Ionisation energy and band gap of films that contain antimony

PBE calculations performed in PySCF 2.15.1 provide the ionisation energy and band gap of the 6 films that contain antimony collected here. The calculations were performed on structures relaxed beforehand with LDA.

| crystal | crystal structure | film | ionisation energy (eV) | band gap (eV) |
|---|---|---|---|---|
| AlIn2Sb3(11-20) | P3m1 | 4.5 Å | 4.834 | 1.25 |
| In5Sb3P2(110) | – | 11 Å, P at the surface | 4.710 | 0.39 |
| InSb(11-20) | wurtzite | 11.4 Å | 4.616 | 0.93 |
| In5Sb3As2(110) | – | 11 Å, As at the surface | 4.494 | 0.54 |
| In5Bi2Sb3(110) | – | 11 Å, Bi at the surface | 4.087 | 0.52 |
| Ga3SbAs2(10-10) | – | 10 Å, Sb at the surface | 3.998 | 0.24 |

Band gap and ionisation energy are positively correlated in this set: crystals whose band gap is larger mostly have a higher ionisation energy. In5Sb3As2(110) and In5Sb3P2(110) run counter to this tendency. With 0.54 eV, In5Sb3As2(110) has a larger band gap than In5Sb3P2(110) with 0.39 eV, but a lower ionisation energy: 4.494 eV compared with 4.710 eV. The ionisation energy ranges from 3.998 eV for Ga3SbAs2(10-10) to 4.834 eV for AlIn2Sb3(11-20).